Crystals of three elements: volume per atom, bulk modulus and Poisson's ratio

The table lists volume per atom, bulk modulus and Poisson's ratio for 17 crystals of three elements, calculated with PET-OMat-S in UPET.

```
crystal   structure  volume per atom (Å³)  bulk modulus (GPa)  Poisson's ratio
MgCoO2         R-3m                  9.68               144.8           0.2140
Fe5GeB2      I4/mcm                 10.12               171.0           0.2669
Si4SnC5        P3m1                 11.61               178.5           0.1719
CoRhRu         Imm2                 12.83               208.4           0.2253
NiIrRu2       P-6m2                 13.38               275.7           0.2983
NbAlCu2      P4/mmm                 14.08               147.0           0.3092
NiPdGe2        Pmm2                 14.73               122.0           0.3628
Hf3Ge3N8        P-6                 14.92               141.1           0.3856
AgIrW2         Pmm2                 15.70               257.9           0.3240
Ti3Al2Mo      P-3m1                 16.11               133.1           0.3320
Pd4SiGe3         Pm                 16.24               126.6           0.3449
TiTaW2         Cmm2                 16.79               201.7           0.3730
ZrVZn          Imma                 16.88               115.2           0.2862
MgBe3Te4      P-43m                 25.59                47.6           0.2736
Ga5Sb4P         R3m                 28.14                47.8           0.2443
CdPbSe2      P6_3mc                 31.60                30.1           0.3961
SrLaBi       I4/mmm                 37.13                30.2           0.2316
```

A larger volume per atom mostly goes with a lower bulk modulus in this table. The tendency does not hold for AgIrW2 compared with MgCoO2. With volume per atom values of 15.70 Å³ and 9.68 Å³, their bulk moduli are 257.9 GPa and 144.8 GPa, so the bulk modulus of AgIrW2 is higher. NiIrRu2 has the highest bulk modulus, at 275.7 GPa. CdPbSe2 has the lowest, at 30.1 GPa.